### Calculated formation energy, elastic constant C33 and elastic constant C44 of crystals of space group P-62m

Using PBEsol in VASP 6.6.1, we calculate the formation energy, elastic constant C33 and elastic constant C44 for each of 9 crystals of space group P-62m. The table shows the values.

```
crystal,formation energy (eV/atom),C33 (GPa),C44 (GPa)
TaPdSi,-0.6120,308.0,131.48
Ti3Co3Si2Ge,-0.7850,300.4,122.40
Zr3Al3Cu2Rh,-0.5924,186.9,95.13
CaCuP,-0.7841,169.1,60.93
CaLiP,-1.0601,127.2,51.68
InPd5,-0.3089,284.2,43.78
NaCaP,-0.8003,99.6,34.75
Ba2SrCl6,-2.6053,57.7,20.20
Cu2Si,-0.0501,215.8,16.41
```

The formation energy ranges from -2.6053 eV/atom for Ba2SrCl6 to -0.0501 eV/atom for Cu2Si. Crystals with a higher formation energy mostly have a higher elastic constant C33 as well. Zr3Al3Cu2Rh and Ti3Co3Si2Ge go against this tendency. The formation energy of Zr3Al3Cu2Rh is higher (-0.5924 eV/atom against -0.7850 eV/atom), yet its elastic constant C33 is lower (186.9 GPa against 300.4 GPa). The tendency fails for Cu2Si and TaPdSi too. Here Cu2Si reaches the higher formation energy (-0.0501 eV/atom against -0.6120 eV/atom), and yet the elastic constant C33 of Cu2Si is lower than that of TaPdSi, at 215.8 GPa compared with 308.0 GPa. A close match in formation energy (-0.7850 eV/atom for Ti3Co3Si2Ge, -0.8003 eV/atom for NaCaP) does not carry over to the elastic constant C33, which is 300.4 GPa for Ti3Co3Si2Ge and 99.6 GPa for NaCaP.